The table lists the formation energy, elastic constant C33, maximum zone-centre phonon frequency without LO shift and Poisson's ratio of 7 crystals of space group I4/mmm that contain molybdenum, calculated with PBEsol in the unnamed plane-wave code.

| crystal | formation energy (eV/atom) | C33 (GPa) | max. phonon at Γ, no LO shift (cm⁻¹) | Poisson's ratio |
|---|---|---|---|---|
| Pd8Mo | -0.1187 | 284 | 220 | 0.34 |
| Al3Ru4Mo | -0.5449 | 407 | 378 | 0.29 |
| MoSi2 | -0.6052 | 525 | 438 | 0.16 |
| Pd3Mo | -0.0901 | 343 | 226 | 0.31 |
| TiMo8 | -0.0891 | 465 | 284 | 0.31 |
| W4Mo3 | -0.0127 | 526 | 265 | 0.30 |
| WMo8 | -0.0052 | 503 | 260 | 0.30 |

In most cases, where the maximum zone-centre phonon frequency without LO shift is higher, the Poisson's ratio is lower. TiMo8 and WMo8 go against this tendency: TiMo8 has the higher maximum zone-centre phonon frequency without LO shift of the two (284 cm⁻¹ against 260 cm⁻¹), yet its Poisson's ratio, 0.31, is higher than that of WMo8, 0.30. Of the crystals in the table, Pd8Mo has the highest Poisson's ratio, 0.34, and MoSi2 the lowest Poisson's ratio, 0.16.